### Effective electron mass and band gap for a set of crystals of four elements

Calculations with r2SCAN+rVV10 in VASP 6.6.1 gave the effective electron mass and band gap of 14 crystals of four elements, which are collected in this table. The calculations used structures previously relaxed with r2SCAN. Not all of the crystals here are known to be makeable. Calculations of this kind did not decide this, and some exist only on paper.

```
crystal      structure  electron mass (mₑ)  band gap (eV)
Ga2In4As3P3       P3m1               0.048           0.37
Ca2SnPbO6        Fm-3m               0.162           0.83
MgZnCd2O4       Cmc2_1               0.188           0.96
AlGaIn2O6           Cm               0.256           2.41
ZnHgSnTe3           Cm               0.370           0.82
Lu2AlGaO6           Cm               0.371           3.79
LaAl2BiO6       P4/mmm               0.432           3.44
Sc3AlInN5           Cm               0.462           1.30
K2CaSiO4         I-42m               0.504           3.86
Ca2ZrTiO6       P4/mmm               0.641           2.86
KLaHf2O6          Amm2               0.649           4.07
Sr3HfTi2O9      P4/mmm               0.671           2.19
SrCaHf2O6        I-42m               0.792           4.79
NaTi2BiO6           R3               1.513           3.11
```

Crystals with a larger effective electron mass mostly had a larger band gap as well. One counterexample was Sr3HfTi2O9, whose effective electron mass of 0.671 mₑ was larger than that of Lu2AlGaO6, at 0.371 mₑ. Its band gap, 2.19 eV, was nevertheless smaller than the 3.79 eV found for Lu2AlGaO6. Another exception concerned NaTi2BiO6 and K2CaSiO4. Although NaTi2BiO6 had the larger effective electron mass, at 1.513 mₑ against 0.504 mₑ, its band gap was smaller, at 3.11 eV against 3.86 eV for K2CaSiO4. Although ZnHgSnTe3 and Lu2AlGaO6 were almost equal in effective electron mass (0.370 mₑ and 0.371 mₑ), their band gap was not: 0.82 eV for ZnHgSnTe3 and 3.79 eV for Lu2AlGaO6.